## Computed minimum optical phonon frequency, elastic constant C12 and Debye temperature for crystals that contain beryllium

We calculate minimum optical phonon frequency, elastic constant C12 and Debye temperature for 11 crystals that contain beryllium with PBEsol, running GPAW 26.7.0, and list the results below.

\begin{tabular}{lrrrr}
\hline
crystal & structure & min. optical phonon at Γ (cm⁻¹) & C12 (GPa) & elastic Debye temperature (K) \\
\hline
LiBeCuIr & F-43m & 180.13 & 124.61 & 389.92 \\
Zn2BeSeS2 & P3m1 & 55.42 & 51.62 & 369.26 \\
MgBeHg2Te4 & P3m1 & 17.49 & 33.32 & 162.38 \\
BeCd2Se3 & P3m1 & 30.33 & 40.19 & 217.10 \\
BeAg2PbS4 & I-42m & 45.28 & 56.30 & 214.47 \\
BeFeNiSi & F-43m & 279.09 & 193.87 & 664.57 \\
MgZn2BeTe4 & P3m1 & 31.22 & 33.88 & 222.97 \\
BeCdSeS & R3m & 64.35 & 43.24 & 294.98 \\
K2Be2SbAs & P-6m2 & 53.44 & 28.63 & 326.28 \\
Na2Be2SbAs & P-6m2 & 56.83 & 36.60 & 345.98 \\
BeAg2SnS4 & I-42m & 50.67 & 61.75 & 263.85 \\
\hline
\end{tabular}

We see a general tendency for a higher minimum optical phonon frequency to go with a higher Debye temperature. Compare BeCdSeS with Zn2BeSeS2: the minimum optical phonon frequency of BeCdSeS is higher (64.35 cm⁻¹ against 55.42 cm⁻¹), and still its Debye temperature is lower, at 294.98 K against 369.26 K. BeFeNiSi has the highest Debye temperature in the table, at 664.57 K, and MgBeHg2Te4 the lowest, at 162.38 K.